**A table of crystals that contain hafnium with their electronic permittivity and elastic constant C44**

The values in the table were not taken from experiment but calculated with PBEsol in VASP 6.6.1: they gave the electronic permittivity and elastic constant C44 of 15 crystals that contain hafnium.

```
crystal            structure  electronic relative permittivity  C44 (GPa)
HfPtGe          half-Heusler                             16.84       83.5
HfPtSi          half-Heusler                             15.29       86.6
HfSi4C5                  I-4                              9.59      132.8
HfSiS4              I4_1/amd                              8.78       50.2
ZrHfTiSiO8               I-4                              5.27       24.3
Sr2HfTiO6               I4/m                              5.25       61.8
HfCdO3                   R3c                              5.00       82.3
Sr2HfTiO6               P4mm                              4.97       83.2
HfZn2O4               spinel                              4.53       69.3
SrHfO3      cubic perovskite                              4.43       82.2
HfGeO4              I4_1/amd                              4.31       92.2
Ca2HfGeO6              Fm-3m                              4.30       67.2
Hf2SiGeO8              I-4m2                              4.12       98.3
HfCdAs2O8              I-4m2                              4.12       62.4
MgHfO3                   R32                              4.01       76.7
```

In this set, the electronic permittivity ranged from 4.01 for MgHfO3 to 16.84 for HfPtGe. The elastic constant C44 did not follow the electronic permittivity in any clear way here. Taking only the 11 crystals that contain oxygen, we obtained a mean electronic permittivity of 4.57, compared with 12.62 for all others.